## Computed mean nearest-neighbour distance and surface energy of films with (010) faces

For 9 films with (010) faces, the mean nearest-neighbour distance and surface energy were calculated with CHGNet 0.3.0, using the chgnet package, and are given in the following table.

```
crystal       crystal structure    film  mean nearest-neighbour distance (Å)  surface energy (J/m²)
HfO2(010)                P2_1/c  10.4 Å                                2.032                    1.8
Ge2TeSe(010)                 Cm   6.1 Å                                2.644                    0.2
NbWCN(010)                   Cm   5.8 Å                                2.094                    1.7
ZrHfO4(010)                Pmmn   7.1 Å                                2.034                    0.7
Ga(010)                    Cmce  11.6 Å                                2.605                    0.2
TiNbO4(010)                Cmmm   3.4 Å                                1.971                    0.8
WMo3Si8(010)               Immm  11.8 Å                                2.558                    0.6
FeNiB2(010)                Amm2   5.8 Å                                1.939                    1.6
HfTiO4(010)                  Pc  10.0 Å                                1.899                    1.1
```

Of all crystals listed, Ge2TeSe(010) has the largest mean nearest-neighbour distance (2.644 Å) and HfTiO4(010) the smallest (1.899 Å). The mean nearest-neighbour distance and the surface energy tend to move in opposite directions across the table. Of HfO2(010) and HfTiO4(010), it is HfO2(010) that has the larger mean nearest-neighbour distance (2.032 Å, against 1.899 Å for HfTiO4(010)). Its surface energy, however, is higher: 1.8 J/m² against 1.1 J/m².